Crystals that contain tantalum: density and volume per atom

The table lists the density and volume per atom of 9 crystals that contain tantalum. All values were calculated with LDA in GPAW 26.7.0.

| crystal | density (g/cm³) | volume per atom (Å³) |
|---|---|---|
| LiTaO3 (P4/mbm) | 7.1 | 10.969 |
| TaAlPb2O6 (P4/mmm) | 10.1 | 11.819 |
| SrTaO3 (cubic perovskite) | 8.3 | 12.611 |
| Ta3VO10 (Pm) | 7.0 | 12.783 |
| Ta2Nb4C3 (P-3m1) | 10.6 | 13.449 |
| TaVSi2 (Pmmm) | 8.7 | 13.805 |
| TaSi (CsCl type) | 11.6 | 14.954 |
| TaAs (WC type) | 12.7 | 16.695 |
| TaHg3 (Cu3Au type) | 17.2 | 18.896 |

- The density of TaHg3 is the highest in this set, at 17.2 g/cm³. At the other end, Ta3VO10 has a density of 7.0 g/cm³.
- There is a tendency for density and volume per atom to move in the same direction. Crystals with a higher density mostly show a larger volume per atom.
- The trend does not hold for TaAlPb2O6 and Ta3VO10. TaAlPb2O6 has a higher density than Ta3VO10 (10.1 g/cm³ and 7.0 g/cm³). Its volume per atom of 11.819 Å³ is still smaller than the 12.783 Å³ of Ta3VO10.
- The relation used here is simple. Density equals the mean atomic mass in u divided by the volume per atom in Å³, times 1.6605 for a result in g/cm³.
- Splitting the table helps here. The 4 crystals that contain oxygen average 8.1 g/cm³ in density, and the rest average 12.2 g/cm³.